### Crystals that contain silicon: bulk modulus, formation energy and maximum zone-centre phonon frequency without LO shift

The table lists bulk modulus, formation energy and maximum zone-centre phonon frequency without LO shift for 13 crystals that contain silicon, calculated at the MACE-MPA-0 level with MACE.

```
crystal     structure  bulk modulus (GPa)  formation energy (eV/atom)  max. phonon at Γ, no LO shift (cm⁻¹)
CoNiPdSi6        P3m1               168.0                     -0.3427                                355.75
NbReSi2Ge2         Cm               174.4                     -0.2522                                297.83
HfTaSi           Fmmm               179.3                     -0.6317                                278.72
HfSi4C5           I-4               189.4                     -0.0857                                671.59
Si7GeC8          P3m1               210.3                     -0.1833                                867.10
Pt3RuSi3Ge         R3               170.1                     -0.4204                                238.32
PdRu3Si4         Amm2               167.8                     -0.4697                                357.77
Hf4PtSi3           Pm               154.2                     -0.8851                                344.91
Fe2Co4SiPb       R-3m               172.9                     -0.0052                                379.46
Fe3NiSi8         Pmmm               152.2                     -0.3378                                327.07
Co3IrSi4           Pm               175.0                     -0.5621                                415.88
Si3N4           I-43d               259.4                     -1.0497                                918.60
Ti2Si3C5          R3m               185.8                     -0.1659                                763.07
```

Si3N4 has the highest maximum zone-centre phonon frequency without LO shift (918.60 cm⁻¹), Pt3RuSi3Ge the lowest (238.32 cm⁻¹). A higher bulk modulus tends to go with a higher maximum zone-centre phonon frequency without LO shift. HfTaSi and PdRu3Si4 run against this trend. The bulk modulus of HfTaSi is higher (179.3 GPa against 167.8 GPa), but its maximum zone-centre phonon frequency without LO shift is lower (278.72 cm⁻¹ against 357.77 cm⁻¹). Crystals that contain carbon (3 in total) average 767.25 cm⁻¹ in maximum zone-centre phonon frequency without LO shift, the others 391.43 cm⁻¹.